Width of the top valence band and volume per atom for crystals that contain beryllium: calculated values

Listed below are 9 crystals that contain beryllium with their width of the top valence band and volume per atom. All values were calculated with PBEsol in the unnamed plane-wave code.

```
crystal,top valence band width (eV),volume per atom (Å³)
Be2C (Fm-3m),6.0,6.7
BeS (zinc blende),3.4,14.2
BeSe (zinc blende),3.4,16.9
BeTe (zinc blende),3.3,22.0
BeS (wurtzite),3.0,14.2
BeS (P4/nmm),2.6,16.8
BeO (wurtzite),2.4,6.9
Be3N2 (R3m),2.2,6.8
Be3N2 (P6_3/mmc),1.8,6.8
```

No clear relation between the width of the top valence band and the volume per atom can be seen in this table. The width of the top valence band is largest for Be2C (6.0 eV) and smallest for Be3N2 (P6_3/mmc) (1.8 eV).